# Minimum direct gaps for a set of crystals with the spinel structure

Calculations with WC in FLEUR give the minimum direct gaps of the 10 crystals with the spinel structure listed here. Before these calculations, the structures were relaxed with a different method, PBE. Unlike the other columns, the mean atomic mass is not calculated but taken from the formula of each crystal.

```
crystal  minimum direct gap (eV)  mean atomic mass (u)
ZnAl2O4                      3.8                    26
Sc2CdO4                      2.7                    38
CdAl2O4                      2.6                    33
MgAl2S4                      2.5                    30
ZnAl2S4                      2.4                    35
Al2CdS4                      2.4                    42
Al2HgS4                      1.2                    55
Lu2CdS4                      1.0                    84
In2CdO4                      0.9                    58
Lu2ZnS4                      0.6                    78
```

Of the crystals in the table, ZnAl2O4 has the largest minimum direct gap at 3.8 eV, and Lu2ZnS4 has the smallest, at 0.6 eV. As a rule, a larger minimum direct gap goes with a lower mean atomic mass, though the pattern is not strict. Sc2CdO4 and MgAl2S4 go against this tendency. The minimum direct gap of Sc2CdO4 is larger (2.7 eV against 2.5 eV), while its mean atomic mass is higher: 38 u against 30 u. A mean minimum direct gap of 2.5 eV is found for the 6 crystals that contain aluminium, against 1.3 eV for all other entries.